Listed below are the density, band gap, volume per atom and density of states near the Fermi level of 12 crystals that contain zinc. All values were calculated at the PBEsol level, with Quantum ESPRESSO 7.5 used throughout.

```
crystal,structure,density (g/cm³),band gap (eV),volume per atom (Å³),DOS within 0.2 eV of the Fermi level (states/eV per atom)
TiZnPd2,Heusler,9.4,0.00,14.43,0.77
ZnTlGe,P6_3mc,7.8,0.00,24.25,0.42
Sc2ZnPb,P4/mmm,7.3,0.00,20.51,0.64
Zr3Zn,Pmm2,7.0,0.00,20.15,1.03
ScZn3,P6_3/mmc,6.4,0.00,15.59,0.47
ZnAl2,CdI2 type,4.2,0.00,15.56,0.35
ZnGeS2,R-3m,4.8,0.00,17.41,0.09
Mg2ZnTe3,P-3m1,5.6,0.00,24.75,0.26
La2ZnNiSb4,P-4m2,7.7,0.00,24.04,0.31
ZnBeHg2,P2_1,11.2,0.00,17.65,0.28
ZnAg,CsCl type,9.5,0.00,15.11,0.24
LiZn2,P6/mmm,5.4,0.00,14.16,0.26
```

The highest density in the table is found for ZnBeHg2 (11.2 g/cm³), and the lowest for ZnAl2 (4.2 g/cm³). The density and the density of states near the Fermi level appear to be unrelated within this set. A pair with closely matching densities is formed by TiZnPd2 (9.4 g/cm³) and ZnAg (9.5 g/cm³). Their densities of states near the Fermi level are nevertheless clearly apart, at 0.77 states/eV per atom and 0.24 states/eV per atom.

The band gaps from PBEsol are in most cases smaller than those found by measurement.